Values of defect formation energy, outward shift of the neighbours and density of states near the Fermi level in point defects in crystals that contain germanium

Calculated defect formation energy, outward shift of the neighbours and density of states near the Fermi level (method LDA, code CP2K) are tabulated for 7 point defects in crystals that contain germanium.

```
crystal	crystal structure	defect	defect formation energy (eV)	mean outward shift of neighbours (Å)	DOS within 0.4 eV of the Fermi level (states/eV per atom)
Zr4Co7Ge6	Im-3m	Zr vacancy, cell of 33 atoms	3.7	-0.1	0.56
Ti4AlGeC2	P-6m2	Al vacancy, −1.2% biaxial strain in the (0001) plane, cell of 31 atoms	3.2	0.0	0.48
GeSn	P3m1	Sn vacancy (site 1 of 3), cell of 23 atoms	2.7	-0.2	0.21
SnGeSiC	P3m1	Sn-on-Ge antisite, cell of 36 atoms	1.0	0.1	0.08
Si5Ge2SnC4	Cm	Sn-on-Si antisite (site 1 of 5), cell of 24 atoms	0.6	0.2	0.17
Ge3Sn	P3m1	Sn-on-Ge antisite (site 2 of 6), cell of 32 atoms	0.2	0.1	0.15
Si2GeC	P6_3mc	Si-on-C antisite, cell of 32 atoms	-0.3	0.3	0.16
```

Where the defect formation energy is higher, the outward shift of the neighbours is usually smaller. The Zr vacancy in Zr4Co7Ge6 has a higher defect formation energy than the Sn vacancy in GeSn, 3.7 eV against 2.7 eV, but a larger outward shift of the neighbours, -0.1 Å against -0.2 Å. This runs against the trend. The 3 crystals that contain silicon have a mean outward shift of the neighbours of 0.2 Å. For the others, the mean is -0.1 Å. The energies refer to neutral defects and to atoms taken from or given to the pure elements.